# A table of maximum shift of a host atom, outward shift of the neighbours and defect formation energy for titanium vacancies in crystals that contain carbon

In this example we computed the maximum shift of a host atom, outward shift of the neighbours and defect formation energy of 10 titanium vacancies in crystals that contain carbon. Every calculation used SevenNet-0 and was run in SevenNet.

| crystal | crystal structure | defect | max. shift of a host atom (Å) | mean outward shift of neighbours (Å) | defect formation energy (eV) |
|---|---|---|---|---|---|
| Ti6AlInC2 | P4/mmm | Ti vacancy (site 2 of 3), cell of 29 atoms | 0.097 | −0.008 | 2.59 |
| Ti4CN3 | P4/mmm | Ti vacancy (next to 4 C and 2 N), cell of 31 atoms | 0.124 | 0.030 | 5.47 |
| Ti3W3C5 | Cm | Ti vacancy (site 1 of 2), cell of 32 atoms | 0.071 | 0.048 | 4.96 |
| Ti2Nb2CN3 | Cmmm | Ti vacancy, cell of 31 atoms | 0.118 | 0.061 | 3.25 |
| TiTa3Al2C2 | P3m1 | Ti vacancy, cell of 31 atoms | 0.071 | 0.070 | 4.24 |
| Ti2GeC | P6_3/mmc | Ti vacancy, cell of 31 atoms | 0.178 | 0.092 | 3.99 |
| TiSiC2 | P3m1 | Ti vacancy (site 3 of 4), cell of 47 atoms | 0.136 | 0.096 | 7.27 |
| ZrTiC2 | R-3m | Ti vacancy, cell of 27 atoms | 0.135 | 0.119 | 7.73 |
| Ti4InSbC2 | P-6m2 | Ti vacancy (site 2 of 2), cell of 31 atoms | 0.129 | 0.126 | 3.74 |
| TiC | zinc blende | Ti vacancy, cell of 53 atoms | 0.498 | 0.498 | 6.94 |

As a rule, a larger maximum shift of a host atom went along with a larger outward shift of the neighbours in this table. The rule was a tendency, and it had exceptions. Not all crystals followed this. Compared with the Ti vacancy in TiTa3Al2C2, the Ti vacancy in Ti4CN3 had a larger maximum shift of a host atom, 0.124 Å against 0.071 Å, and still a smaller outward shift of the neighbours, 0.030 Å against 0.070 Å.

The defect energies were for neutral defects, with atoms exchanged with the pure elements.